The shortest interatomic distance, volume per atom and density of 8 crystals with the bcc structure are listed below. They were computed with the unnamed code, using r2SCAN.

```
crystal  shortest distance (Å)  volume per atom (Å³)  density (g/cm³)
Pb                       3.431                 31.03             11.1
Ta                       2.863                 18.05             16.6
Li                       3.011                 21.03              0.6
Ba                       4.390                 65.11              3.5
W                        2.745                 15.92             19.2
Mo                       2.729                 15.64             10.2
Cr                       2.452                 11.34              7.6
V                        2.583                 13.27              6.4
```

Every crystal holds the same place in the order by volume per atom as in the order by shortest interatomic distance. The volume per atom is largest for Ba, with 65.11 Å³. It is smallest for Cr, with 11.34 Å³.